**Calculated volume per atom, effective electron mass and band gap for crystals that contain oxygen**

The values in the following table are the volume per atom, effective electron mass and band gap of 14 crystals that contain oxygen. I obtained them from rSCAN calculations carried out in VASP. Mean atomic masses are taken from the formula of each crystal. They are not calculated results.

| crystal | structure | mean atomic mass (u) | volume per atom (Å³) | electron mass (mₑ) | band gap (eV) |
|---|---|---|---|---|---|
| La2SO2 | P-3m1 | 68.38 | 19.7 | 0.98 | 3.372 |
| KLaO2 | R-3m | 52.50 | 18.5 | 0.82 | 4.236 |
| SnSiO4 | P2_1 | 35.13 | 17.8 | 0.57 | 3.801 |
| KTcO4 | I4_1/a | 33.35 | 16.6 | 2.66 | 3.718 |
| Tl2CO3 | P6_3/mcm | 78.13 | 16.6 | 0.36 | 0.860 |
| La5AlO9 | P3m1 | 57.70 | 15.2 | 0.91 | 2.920 |
| SrHfO3 | cubic perovskite | 62.82 | 13.8 | 0.48 | 4.342 |
| NaClO3 | P2_1/m | 21.29 | 13.4 | 2.21 | 5.711 |
| SrSnO3 | I4/mcm | 50.87 | 13.3 | 0.30 | 2.537 |
| AlPO4 | P3_221 | 20.33 | 12.9 | 0.51 | 6.529 |
| Zr2Hf3O10 | I4/mmm | 58.53 | 10.7 | 1.05 | 3.971 |
| SiCO4 | P2_1 | 17.35 | 10.5 | 0.55 | 7.302 |
| Li2AlGaO4 | Pmn2_1 | 21.82 | 10.3 | 0.43 | 4.500 |
| Li2MgC2O6 | R-3 | 14.38 | 9.0 | 1.82 | 5.160 |

On the whole, the band gap is smaller where the mean atomic mass is higher. The band gap of SrHfO3 is larger than that of KTcO4 (4.342 eV against 3.718 eV), even though SrHfO3 has the higher mean atomic mass (62.82 u against 33.35 u). The band gap ranges from 0.860 eV for Tl2CO3 to 7.302 eV for SiCO4.